**Computed lattice thermal conductivity at 300 K and mean nearest-neighbour distance across crystals that contain strontium**

In this experiment the lattice thermal conductivity at 300 K and mean nearest-neighbour distance of 12 crystals that contain strontium were computed with PET-MAD-S 1.6, and UPET 0.3.1 was used for all runs. The table collects the results.

```
crystal	lattice thermal conductivity at 300 K (W/(m K))	mean nearest-neighbour distance (Å)
SrF2 (fluorite)	8.93	2.509
NaSrP (P-62m)	3.01	3.013
SrZn2P2 (P-3m1)	9.08	2.575
Sr3SeS2 (P-3m1)	6.45	3.050
Sr2BrN (R-3m)	3.45	2.791
NaSrAs (P-62m)	2.30	3.083
SrTe (rock salt)	9.67	3.345
SrMg2Bi2 (P-3m1)	4.17	3.052
Sr3CaS4 (Pm-3m)	9.30	2.986
Sr3BiN (Pm-3m)	2.92	2.827
Sr3SbN (Pm-3m)	2.53	2.803
SrCl2 (fluorite)	2.64	3.026
```

For this set of crystals, knowing the mean nearest-neighbour distance says little about the lattice thermal conductivity at 300 K. Although Sr3SeS2 (3.050 Å) and NaSrAs (3.083 Å) hardly differ in mean nearest-neighbour distance, the lattice thermal conductivity at 300 K is 6.45 W/(m K) for the first and 2.30 W/(m K) for the second. The lattice thermal conductivity at 300 K spans from 2.30 W/(m K) for NaSrAs to 9.67 W/(m K) for SrTe. For the 3 crystals that contain nitrogen, the lattice thermal conductivity at 300 K averages 2.97 W/(m K). The others average 6.17 W/(m K).